**Band gap and effective hole mass in a set of crystals that contain yttrium**

For 6 crystals that contain yttrium, I computed the band gap and effective hole mass with the unnamed code at the PBEsol level, and the results are collected in the following table. Unlike the other columns, the mean atomic mass was not calculated but derived from the formula of each crystal. These calculations say nothing about whether every crystal listed can be made, and some exist only on paper.

| crystal | band gap (eV) | hole mass (mₑ) | mean atomic mass (u) |
|---|---|---|---|
| YScO3 (Pmn2_1) | 2.17 | 2.56 | 36 |
| Li2YSbTeSe3 (Pm) | 0.86 | 0.26 | 74 |
| Y2CuPSe2 (I-4m2) | 0.59 | 0.90 | 72 |
| Y2ScGaN4 (R3m) | 0.50 | 0.58 | 44 |
| YAlN2 (P4/mmm) | 0.48 | 0.22 | 36 |
| YNiSb (half-Heusler) | 0.31 | 0.26 | 90 |

The band gap ranges from 0.31 eV for YNiSb to 2.17 eV for YScO3. The table shows a general trend of larger band gaps in crystals with larger effective hole masses. Y2ScGaN4 does not fit this tendency: its effective hole mass is larger than that of Li2YSbTeSe3 (0.58 mₑ against 0.26 mₑ), yet its band gap is smaller (0.50 eV against 0.86 eV).